### Crystals of space group R-3m and their calculated elastic constant C33, formation energy and volume per atom

The elastic constant C33, formation energy and volume per atom of 12 crystals of space group R-3m are listed in the table below. All values were calculated at the PET-MAD-S 1.6 level with UPET.

| crystal | C33 (GPa) | formation energy (eV/atom) | volume per atom (Å³) |
|---|---|---|---|
| SrMgS2 | 116.4 | −2.043 | 22.25 |
| Zr5CN4 | 362.8 | −1.820 | 12.35 |
| Zr2HfV2N5 | 393.6 | −1.624 | 10.65 |
| CuBiBr4 | 27.4 | −0.525 | 28.56 |
| Ta2SiC | 355.4 | −0.510 | 13.73 |
| TiZn2AuPd4 | 202.2 | −0.500 | 15.06 |
| BaAu4S6 | 40.3 | −0.407 | 33.16 |
| Cd2AsI | 75.8 | −0.361 | 26.93 |
| In4AuIr | 118.2 | −0.324 | 22.54 |
| V3BiSb | 176.5 | −0.030 | 18.30 |
| Ag4AsCl | 38.1 | −0.010 | 20.18 |
| Zn6InBi | 54.2 | 0.127 | 19.22 |

In most cases, the elastic constant C33 is lower where the volume per atom is larger. This tendency does not hold for Cd2AsI and Ag4AsCl. Although Cd2AsI has the larger volume per atom of the two (26.93 Å³ against 20.18 Å³), its elastic constant C33, 75.8 GPa, is higher than that of Ag4AsCl, 38.1 GPa.